The density of states near the Fermi level and Fermi velocity of crystals that contain silver as calculated

For 17 crystals that contain silver, the following table gives the density of states near the Fermi level and Fermi velocity. These values come from calculations with PBEsol, carried out in Quantum ESPRESSO. Before these calculations, the crystal structures had been relaxed with a different method, namely PBE. The mean atomic mass requires no calculation of the crystal at all, since it follows from the formula.

| crystal | structure | mean atomic mass (u) | DOS within 0.2 eV of the Fermi level (states/eV per atom) | mean Fermi velocity (×10⁵ m/s) |
|---|---|---|---|---|
| Ag3Au | R-3m | 130 | 0.269 | 12.99 |
| Ag2Au | CdI2 type | 138 | 0.278 | 12.76 |
| Ag3Sn | Cu3Au type | 111 | 0.312 | 11.34 |
| Al2CuAg | Cm | 56 | 0.327 | 9.87 |
| LiAg | R-3m | 57 | 0.329 | 10.16 |
| CoAgB2 | Amm2 | 47 | 0.425 | 2.85 |
| AlAg | CsCl type | 67 | 0.450 | 9.21 |
| MnAl2Ag | P4/mmm | 54 | 0.473 | 4.22 |
| Ga2CoAg | Amm2 | 77 | 0.481 | 5.46 |
| TiAl2Ag | R3m | 52 | 0.676 | 2.92 |
| YVCoAg | Amm2 | 77 | 0.680 | 1.96 |
| AgIrW2 | Pmm2 | 167 | 0.683 | 3.85 |
| AgW | Cmmm | 146 | 0.702 | 5.34 |
| AgMo | Cmmm | 102 | 0.719 | 5.44 |
| TiAlAgRu | F-43m | 71 | 0.746 | 3.67 |
| NiAgPt2 | P4/mmm | 139 | 1.051 | 3.42 |
| Co2NiAg | Pmm2 | 71 | 1.202 | 2.33 |

As a tendency, the crystals whose density of states near the Fermi level is higher show a lower Fermi velocity, even if a few do not fit. AgMo and CoAgB2 run against this tendency. AgMo has the higher density of states near the Fermi level (0.719 states/eV per atom against 0.425 states/eV per atom), while its Fermi velocity of 5.44 ×10⁵ m/s is higher than the 2.85 ×10⁵ m/s of CoAgB2.

Of all the crystals in the table, Ag3Au has the highest Fermi velocity, at 12.99 ×10⁵ m/s, whereas YVCoAg has the lowest Fermi velocity, at 1.96 ×10⁵ m/s. If we separate out the 4 crystals that contain cobalt, their mean Fermi velocity is 3.15 ×10⁵ m/s, while the others average 7.32 ×10⁵ m/s.